For 10 films with (11-20) faces I computed minimum direct gap, ionisation energy and electron affinity at the AM05 level in SIESTA. The table gives the values. The geometries had been relaxed with PBEsol before I ran these calculations.

```
crystal            crystal structure   film  minimum direct gap (eV)  ionisation energy (eV)  electron affinity (eV)
K5Br2Cl3(11-20)                 R-3m  6.8 Å                     4.41                    5.16                   0.747
LuYO3(11-20)                P6_3/mmc  5.5 Å                     2.61                    3.89                   1.279
SrZn2Sb2(11-20)                P-3m1  6.7 Å                     0.90                    3.53                   2.923
Zn5Te2Se2S(11-20)                R3m  8.1 Å                     2.20                    5.37                   3.168
Ga3AlN4(11-20)                  P3m1  6.3 Å                     2.17                    5.78                   3.611
GaIn2Sb3(11-20)                 P3m1  9.0 Å                     0.97                    4.44                   3.655
CdSiCS(11-20)                   P3m1  8.3 Å                     0.86                    4.37                   3.778
SnGeSiC(11-20)                  P3m1  3.7 Å                     0.77                    4.66                   3.906
GaInSb2(11-20)                  P3m1  6.7 Å                     0.98                    4.75                   4.192
AlInP2(11-20)                    R3m  6.0 Å                     0.54                    5.24                   4.710
```

On the whole, a larger electron affinity goes with a smaller minimum direct gap in this table. An exception is Ga3AlN4(11-20): its electron affinity (3.611 eV) is larger than that of SrZn2Sb2(11-20) (2.923 eV), yet its minimum direct gap (2.17 eV) is larger than that of SrZn2Sb2(11-20) (0.90 eV). I also find the tendency broken by GaInSb2(11-20) and CdSiCS(11-20). The electron affinity of GaInSb2(11-20) is larger, 4.192 eV compared with 3.778 eV, but its minimum direct gap of 0.98 eV is larger than the 0.86 eV of CdSiCS(11-20).